Using SevenNet 0.13.0, the density and mean nearest-neighbour distance were calculated at the SevenNet-0 level for 13 crystals of space group Cmcm, and the values are summarised in the following table. It should be borne in mind that the mean atomic mass is determined by the formula and not by the calculations.

```
crystal,density (g/cm³),mean atomic mass (u),mean nearest-neighbour distance (Å)
Mg2Cd,4.1,53.67,3.071
TiCrB3,5.1,26.46,1.919
MoSiGe,7.5,65.55,2.623
SrSi,3.4,57.85,2.873
CoSO4,3.7,25.83,1.579
Pt3Ge2,14.6,146.10,2.584
VPO4,3.6,24.32,1.618
NbPO4,4.5,31.31,1.641
CuAgS,5.8,67.83,2.324
TaPO4,6.8,45.99,1.638
TiSi2,4.0,34.68,2.509
NaClO4,2.4,20.41,1.626
Al2SnO5,4.6,31.58,1.899
```

Broadly speaking, the mean nearest-neighbour distance follows the mean atomic mass: where one is higher, the other is usually larger. The comparison of Pt3Ge2 with Mg2Cd runs counter to this trend. Although Pt3Ge2 has the higher mean atomic mass of the two (146.10 u against 53.67 u), its mean nearest-neighbour distance is smaller (2.584 Å against 3.071 Å).

In the series VPO4 1.618 Å, NbPO4 1.641 Å, TaPO4 1.638 Å, in which a single element is replaced by the next one down its group, the mean nearest-neighbour distance does not change monotonically. At 3.071 Å, the mean nearest-neighbour distance of Mg2Cd is the largest in the set. The smallest value, 1.579 Å, belongs to CoSO4.